The table holds the mean nearest-neighbour distance and ionisation energy of 7 films that contain selenium. All values are my own calculations with PBE, run in GPAW.

| crystal | crystal structure | film | mean nearest-neighbour distance (Å) | ionisation energy (eV) |
|---|---|---|---|---|
| InCuSe2(110) | I-42d | 6.2 Å | 2.440 | 5.2 |
| Zn2SeS(10-10) | P6_3mc | 6.8 Å | 2.310 | 5.6 |
| Pb5Se4S(100) | Immm | 4.4 Å | 2.824 | 4.8 |
| SnPbTeSe(11-20) | R3m | 4.5 Å | 2.845 | 4.7 |
| GePbSe2(110) | P4/mmm | 6.0 Å | 2.665 | 4.4 |
| ZnSe(110) | zinc blende | 6.1 Å | 2.430 | 5.7 |
| CdSn2Te2Se(010) | P2_1/m | 8.8 Å | 2.827 | 4.8 |

SnPbTeSe(11-20) has the largest mean nearest-neighbour distance in the table, 2.845 Å, and Zn2SeS(10-10) the smallest, 2.310 Å. On the whole, the mean nearest-neighbour distance is smaller where the ionisation energy is higher. Compare CdSn2Te2Se(010) with GePbSe2(110): the first has the higher ionisation energy (4.8 eV against 4.4 eV) and still the larger mean nearest-neighbour distance (2.827 Å against 2.665 Å).